For 9 crystals of space group F-43m that contain oxygen, the lattice parameter a, longitudinal speed of sound and transverse speed of sound were calculated with MACE-MPA-0+D3(BJ) using MACE 0.3.16. The values are given below.

| crystal | a (Å) | longitudinal speed of sound (km/s) | transverse speed of sound (km/s) |
|---|---|---|---|
| Mg4TiSiO8 | 8.26 | 9.11 | 5.16 |
| Mg4SiSnO8 | 8.40 | 8.18 | 4.51 |
| MgSc4ZnO8 | 8.76 | 8.07 | 4.29 |
| ZnAl4CdO8 | 8.26 | 7.72 | 3.98 |
| BaTaSbO6 | 8.00 | 6.79 | 3.98 |
| BaSrHfTiO6 | 8.11 | 6.75 | 3.90 |
| KNaNbBiO6 | 8.22 | 6.61 | 3.73 |
| MgZnIn4O8 | 8.98 | 5.81 | 2.97 |
| Zn4SiSnO8 | 8.49 | 6.29 | 2.84 |

No consistent tendency linking longitudinal speed of sound to lattice parameter a can be made out from these data. The 4 crystals that contain zinc have a mean lattice parameter a of 8.62 Å. For the remaining crystals it is 8.20 Å. Of all entries, MgZnIn4O8 has the largest lattice parameter a, at 8.98 Å, while BaTaSbO6 has the smallest lattice parameter a, at 8.00 Å.